Densities of crystals of space group P6/mmm

I calculated the densities of 12 crystals of space group P6/mmm with PBE, using Quantum ESPRESSO, and the values are collected in the table below. Keep in mind that the mean atomic mass is not a computed result. It is fixed by the composition.

```
crystal,mean atomic mass (u),density (g/cm³)
LaPt5,185.72,16.26
CdHg2,171.20,10.89
CaIn10Hg,115.74,6.37
LaPd5,111.83,9.84
InNi,86.76,8.19
LaNi5,72.06,8.32
Na2Ni3Pd3Ge4,69.32,6.87
BaZrNi10,67.96,8.11
Cs2Mg3SeN2,55.71,2.77
Li2La,50.93,3.16
NbB2,38.18,6.84
Li3P,12.95,1.09
```

I see a general trend: a higher mean atomic mass usually comes with a higher density. Compare CaIn10Hg with LaNi5. The mean atomic mass of CaIn10Hg is 115.74 u, that of LaNi5 72.06 u, but the density of CaIn10Hg, 6.37 g/cm³, is lower than that of LaNi5, 8.32 g/cm³. CaIn10Hg is less dense than LaNi5 even though its atoms are heavier, because they take up more room: 30.2 Å³ per atom against 14.4 Å³. I see this again for Cs2Mg3SeN2 against NbB2. The values of 55.71 u and 38.18 u make Cs2Mg3SeN2 the one with the higher mean atomic mass, whereas its density, at 2.77 g/cm³, is lower than the value for NbB2, 6.84 g/cm³. Cs2Mg3SeN2 has the heavier atoms, yet it is less dense than NbB2. This comes from the larger volume per atom, 33.4 Å³ compared with 9.3 Å³.